We calculate the mean nearest-neighbour distance, formation energy and density of 14 crystals that contain magnesium with SevenNet-l3i5, running SevenNet 0.13.0, and collect the results in this table. The formula alone fixes the mean atomic mass, so this column is not a calculated result.

```
crystal,structure,mean atomic mass (u),mean nearest-neighbour distance (Å),formation energy (eV/atom),density (g/cm³)
Mg3ZnF8,Imm2,24.19,2.0171,-3.2683,3.481
Ca3MgO4,Cmmm,26.07,2.3256,-2.8140,3.305
Mg2ZrTiO6,I4mm,28.37,1.9321,-2.7328,3.340
Mg3ZnO4,Imma,25.29,2.1240,-2.3541,4.287
LaMg2TaO6,P4/mmm,46.45,2.2150,-1.9881,5.058
MgZn4O5,P6_3mc,36.58,2.0003,-1.6798,4.908
MgZn2Cd2O5,Cm,45.99,2.0401,-1.4807,5.444
MgCd3O4,Cmmm,53.19,2.2738,-1.3848,6.939
Mg4TeSeS2,P3m1,45.99,2.5288,-1.2082,2.867
MgZnBr4,Cmmm,68.22,2.5930,-1.1869,4.045
MgZnCdS2O,Cmc2_1,47.04,2.2462,-1.1614,4.094
Mg2SnPCl3,P4/mmm,43.52,2.7045,-1.1112,3.172
MgScAu2,Heusler,115.80,2.9073,-0.7570,10.165
MgHgTeSe,R3m,107.87,2.7316,-0.6091,5.556
```

As a rule, though not without exceptions, the mean nearest-neighbour distance is larger where the formation energy is higher. MgZn2Cd2O5 breaks the pattern relative to Ca3MgO4. Its formation energy is higher (-1.4807 eV/atom against -2.8140 eV/atom), while its mean nearest-neighbour distance is smaller (2.0401 Å against 2.3256 Å). The mean nearest-neighbour distance ranges from 1.9321 Å for Mg2ZrTiO6 to 2.9073 Å for MgScAu2. These results describe crystals that may or may not be made in practice, and some of them exist only on paper.